Using LDA in CP2K, we calculated the density of states near the Fermi level and Fermi velocity of 13 crystals of two elements, and the results are listed below. For the record, r2SCAN was used to relax the crystal structures before these values were calculated.

| crystal | structure | DOS within 0.2 eV of the Fermi level (states/eV per atom) | mean Fermi velocity (×10⁵ m/s) |
|---|---|---|---|
| YC2 | I4/mmm | 0.258 | 9.4 |
| AlCu3 | Fm-3m | 0.260 | 12.1 |
| AlCu3 | Pmmm | 0.276 | 10.4 |
| AlCu3 | Cu3Au type | 0.299 | 10.5 |
| Ca2N | R-3m | 0.306 | 4.6 |
| Al3Cu | Cu3Au type | 0.354 | 12.5 |
| MoB2 | P6/mmm | 0.489 | 6.5 |
| YSe | rock salt | 0.500 | 8.4 |
| MoN | WC type | 0.545 | 6.3 |
| InAs | rock salt | 0.581 | 8.7 |
| V2In | I4/mmm | 0.732 | 3.4 |
| Cr2Al | I4/mmm | 0.864 | 2.7 |
| Mn2Al | I4/mmm | 0.960 | 2.1 |

The highest density of states near the Fermi level in the table belongs to Mn2Al (0.960 states/eV per atom). The lowest density of states near the Fermi level belongs to YC2 (0.258 states/eV per atom). There is a general tendency for the Fermi velocity to be lower in crystals whose density of states near the Fermi level is higher. Exceptions exist. Take Al3Cu: its density of states near the Fermi level, 0.354 states/eV per atom, is higher than that of YC2, 0.258 states/eV per atom. Yet its Fermi velocity, 12.5 ×10⁵ m/s, is higher than that of YC2, 9.4 ×10⁵ m/s. On average, the density of states near the Fermi level is 0.297 states/eV per atom for the 4 crystals that contain copper, and 0.582 states/eV per atom for the others.